The table lists the density and mean nearest-neighbour distance of 11 crystals that contain sulfur, calculated with PET-MAD-S 1.6 in UPET 0.3.1. Values of mean atomic mass follow from each formula and are not outputs of the calculations.

```
crystal     structure  density (g/cm³)  mean nearest-neighbour distance (Å)  mean atomic mass (u)
BeAg2PbS4       I-42m             5.29                                2.284                 70.02
Zn3Se2S          Immm             5.97                                2.572                 64.36
LaSO             Cmce             5.34                                2.294                 62.32
Cd2HgTe2S        Imm2             6.19                                2.712                118.78
CdSO4             I-4             3.36                                1.598                 34.74
Cd5Se2S3          R3m             5.08                                2.573                 81.62
Rb2PtS2          Immm             5.40                                2.784                 86.03
Zn6Te4SeS          C2             5.42                                2.497                 84.48
ZnCd2SeS2       I-4m2             4.93                                2.473                 72.22
InCd2AgS4      Pmn2_1             4.78                                2.502                 71.97
Sn6Te2Se3S       C2/m             5.96                                2.994                103.04
```

The mean nearest-neighbour distance ranges from 1.598 Å for CdSO4 to 2.994 Å for Sn6Te2Se3S. Most crystals with a larger mean nearest-neighbour distance also show a higher mean atomic mass, although the pattern is not strict. Compare Zn3Se2S and ZnCd2SeS2: the mean nearest-neighbour distance is 2.572 Å for Zn3Se2S and 2.473 Å for ZnCd2SeS2, yet the mean atomic mass of Zn3Se2S, 64.36 u, is lower than that of ZnCd2SeS2, 72.22 u.